# Crystals of the NiAs type: lattice parameter c and basal-plane product of resistivity and mean free path

This table covers 8 crystals of the NiAs type. For each crystal it gives the lattice parameter c and basal-plane product of resistivity and mean free path. The values come from calculations with PBEsol, run in VASP.

| crystal | c (Å) | basal-plane product of resistivity and mean free path (×10⁻¹⁶ Ω m²) |
|---|---|---|
| PdSe | 5.6363 | 16.33 |
| RhTe | 5.5925 | 11.48 |
| IrSn | 5.5916 | 9.95 |
| PdBi | 5.6166 | 9.47 |
| PtBi | 5.4830 | 8.80 |
| NiBi | 5.1690 | 8.00 |
| PtGe | 5.3574 | 7.57 |
| CoAs | 4.9514 | 7.47 |

The table shows a tendency. The lattice parameter c mostly grows with the basal-plane product of resistivity and mean free path. Compare RhTe with PdBi. The basal-plane product of resistivity and mean free path is larger for RhTe (11.48 ×10⁻¹⁶ Ω m² against 9.47 ×10⁻¹⁶ Ω m²). The lattice parameter c is smaller for RhTe (5.5925 Å against 5.6166 Å). This runs against the tendency.